Table of lattice parameter a, Fermi velocity and maximum atomic spin moment for crystals of the CsCl type

Calculations with PBE in Quantum ESPRESSO gave the lattice parameter a, Fermi velocity and maximum atomic spin moment shown below for 10 crystals of the CsCl type. The mean atomic mass is not a calculated result. It follows from the chemical formula.

| crystal | a (Å) | mean Fermi velocity (×10⁵ m/s) | max. spin moment of an atom (μB) | mean atomic mass (u) |
|---|---|---|---|---|
| MnPt | 3.120 | 6.27 | 3.9 | 125.0 |
| FeRh | 3.008 | 3.00 | 3.2 | 79.4 |
| FeRu | 2.966 | 3.40 | 2.7 | 78.5 |
| CoAg | 3.071 | 3.15 | 1.8 | 83.4 |
| VFe | 2.882 | 2.97 | 1.2 | 53.4 |
| CrSi | 2.886 | 3.22 | 1.2 | 40.0 |
| RhRu | 3.067 | 3.40 | 0.6 | 102.0 |
| TiIn | 3.384 | 2.37 | 0.3 | 81.3 |
| NiCu | 2.833 | 2.06 | 0.2 | 61.1 |
| ZrCu | 3.269 | 2.92 | 0.0 | 77.4 |

The Fermi velocity is highest for MnPt, at 6.27 ×10⁵ m/s, and lowest for NiCu, at 2.06 ×10⁵ m/s. Most crystals with a higher Fermi velocity also show a larger maximum atomic spin moment. One exception is RhRu against FeRh: RhRu has the higher Fermi velocity (3.40 ×10⁵ m/s against 3.00 ×10⁵ m/s), yet its maximum atomic spin moment is smaller (0.6 μB against 3.2 μB). FeRh and VFe have nearly the same Fermi velocity (3.00 ×10⁵ m/s and 2.97 ×10⁵ m/s) but clearly different maximum atomic spin moments (3.2 μB and 1.2 μB).